## Screening results: bulk modulus and electronic permittivity for crystals that contain arsenic

We ran PBEsol calculations in VASP 6.6.1 for 9 crystals that contain arsenic. The table gives the resulting bulk modulus and electronic permittivity for each of them.

| crystal | structure | bulk modulus (GPa) | electronic relative permittivity |
|---|---|---|---|
| ZrCoAs | half-Heusler | 168 | 18.009 |
| Al5AsP4 | I-4 | 84 | 8.566 |
| Al4AsP3 | R3m | 83 | 8.606 |
| Ga4AsP3 | P-4m2 | 81 | 11.329 |
| NaAsSe2 | R3m | 45 | 14.447 |
| Ga3AsP2O12 | C2 | 36 | 2.871 |
| Mg4AsBr4Cl | P-6 | 31 | 3.956 |
| Na3AsS4 | P-42_1c | 25 | 4.761 |
| Rb2Ca2SbAs | P4mm | 20 | 6.154 |

There is a general tendency for a higher bulk modulus to come with a higher electronic permittivity, with some exceptions. An exception to this trend shows up with NaAsSe2 and Al5AsP4. Although NaAsSe2 has the higher electronic permittivity of the two (14.447 against 8.566), its bulk modulus is lower, at 45 GPa against 84 GPa. We also see an exception in Rb2Ca2SbAs compared with Ga3AsP2O12. At 6.154, Rb2Ca2SbAs has a higher electronic permittivity than Ga3AsP2O12 (2.871), but a lower bulk modulus (20 GPa against 36 GPa). Among these crystals, ZrCoAs has the highest electronic permittivity, at 18.009, while Ga3AsP2O12 has the lowest electronic permittivity, at 2.871.